PW91 calculations in SIESTA 5.4.2 gave the net spin moments per atom listed here for 9 crystals that contain silicon. The geometries used here were relaxed with PBEsol beforehand. Mean atomic mass is fixed by the formula and is not a result of the calculations.

```
crystal,structure,net moment per atom (μB),mean atomic mass (u)
La4FeCo3Si4,I-42m,0.0,75.1
VSiC2,P3m1,0.1,25.8
FeMoSi2,P2_1,0.2,52.0
La4Mn3NiSi4,Pmm2,0.3,74.3
VPtSi,half-Heusler,0.3,91.4
La4Mn3CoSi4,Pmm2,0.4,74.3
La4Mn3FeSi4,I-42m,0.4,74.1
La4Mn3FeSi4,Pmm2,0.5,74.1
MnCo2Si,Heusler,1.2,50.2
```

MnCo2Si has the largest net spin moment per atom in the table, 1.2 μB, and La4FeCo3Si4 the smallest net spin moment per atom, 0.0 μB. There is no clear link between net spin moment per atom and mean atomic mass here. Of the crystals, 5 contain manganese. Their mean net spin moment per atom is 0.6 μB, against 0.1 μB for the others.